**Point defects in crystals that contain silicon: change in volume per atom and distance to the site's neighbours**

This table covers 6 point defects in crystals that contain silicon. It gives their change in volume per atom and distance to the site's neighbours, calculated with PBEsol. The program was the unnamed code.

| crystal | crystal structure | defect | change in volume (%) | mean distance to neighbours (Å) |
|---|---|---|---|---|
| NbNiSi | half-Heusler | Ta-doped, cell of 24 atoms | -0.04 | 2.395 |
| NiPt3Si4 | Pm | Al-doped, cell of 32 atoms | 0.25 | 2.517 |
| Si3Ge | P3m1 | In-doped, cell of 64 atoms | 0.85 | 2.519 |
| Si | Ia-3 | 1.56% Bi | 1.03 | 2.699 |
| CdCuAgSiSe4 | I-4 | Bi-doped, cell of 32 atoms | 1.82 | 2.837 |
| LiAlSi | P4/nmm | 25% Cd | 2.04 | 2.861 |

Of all entries, LiAlSi with 25% Cd has the largest distance to the site's neighbours: 2.861 Å. At the other end is Ta-doped NbNiSi, with 2.395 Å. The order by change in volume per atom and the order by distance to the site's neighbours are identical.